Results for crystals of space group P4/mmm, volume per atom, density of states near the Fermi level and formation energy

The table lists 12 crystals of space group P4/mmm. For each, the volume per atom, density of states near the Fermi level and formation energy come from PBE calculations run in SIESTA.

| crystal | volume per atom (Å³) | DOS within 0.2 eV of the Fermi level (states/eV per atom) | formation energy (eV/atom) |
|---|---|---|---|
| Ti3Zn5 | 15.0 | 0.81 | -0.214 |
| WMoSi4 | 13.7 | 0.09 | -0.410 |
| LiHf2GaO6 | 13.8 | 0.63 | -2.280 |
| CaNb2PbO6 | 13.4 | 0.34 | -2.457 |
| Al3Ga2Ni5 | 12.3 | 0.43 | -0.538 |
| Mg2AsH | 16.9 | 0.09 | -0.413 |
| KCu4S3 | 17.7 | 0.48 | -0.476 |
| Co2Cu | 13.6 | 1.45 | 0.852 |
| TaRu3W4 | 15.6 | 0.93 | 0.072 |
| Ba2TaSnO6 | 15.2 | 0.09 | -2.632 |
| Al2RhIr | 13.7 | 0.32 | -1.026 |
| AgMo3 | 16.4 | 0.99 | 0.440 |

The formation energy ranges from -2.632 eV/atom for Ba2TaSnO6 to 0.852 eV/atom for Co2Cu. As a tendency, a higher density of states near the Fermi level goes with a higher formation energy. LiHf2GaO6 and WMoSi4 go against this. The density of states near the Fermi level of LiHf2GaO6 is higher (0.63 states/eV per atom against 0.09 states/eV per atom), but its formation energy is lower (-2.280 eV/atom against -0.410 eV/atom). The same kind of exception occurs for CaNb2PbO6 and Mg2AsH. Although CaNb2PbO6 has the higher density of states near the Fermi level of the two (0.34 states/eV per atom against 0.09 states/eV per atom), its formation energy is lower: -2.457 eV/atom against -0.413 eV/atom. Of the crystals, 3 contain oxygen. Their mean formation energy is -2.456 eV/atom, that of the others -0.190 eV/atom. With PBE, volumes usually come out slightly too large and densities slightly too low. Whether each of these crystals can actually be made is not something these calculations show. Some are known only on paper.